**Band gap and electron affinity in a set of films that contain aluminium**

This table covers band gap and electron affinity for 8 films that contain aluminium. The numbers come from calculations. They were run in GPAW with HSE06@PBE. The crystal structures were relaxed beforehand with PBEsol.

```
crystal,crystal structure,film,band gap (eV),electron affinity (eV)
AlGa2As3(010),Imm2,18.1 Å,1.47,3.98
Al2SbAs(11-20),P3m1,10.4 Å,1.57,3.73
AlGaInP3(11-20),P3m1,7.9 Å,2.01,3.88
AlIn2P3(100),I-4m2,4.1 Å,2.45,3.46
Al2GaN3(010),–,"14 Å, Al at the surface",3.61,2.94
NaLiAl2O4(010),C2/m,4.3 Å,4.06,2.20
TaAlO4(001),P2/c,4.9 Å,4.58,3.44
YAlO3(11-20),R-3c,10.5 Å,5.80,2.03
```

The top value of the band gap belongs to YAlO3(11-20): 5.80 eV. The bottom value belongs to AlGa2As3(010): 1.47 eV. The band gap tends to go against the electron affinity. Crystals whose electron affinity is larger mostly have a band gap that is smaller. AlGaInP3(11-20) and Al2SbAs(11-20) break this trend. AlGaInP3(11-20) has the larger electron affinity of the two, 3.88 eV against 3.73 eV. Yet its band gap is larger: 2.01 eV against 1.57 eV. AlIn2P3(100) and TaAlO4(001) have nearly the same electron affinity: 3.46 eV and 3.44 eV. Their band gap differs clearly: 2.45 eV and 4.58 eV. Averages help here. The 3 crystals that contain oxygen reach a mean band gap of 4.81 eV. The rest give a mean of 2.22 eV.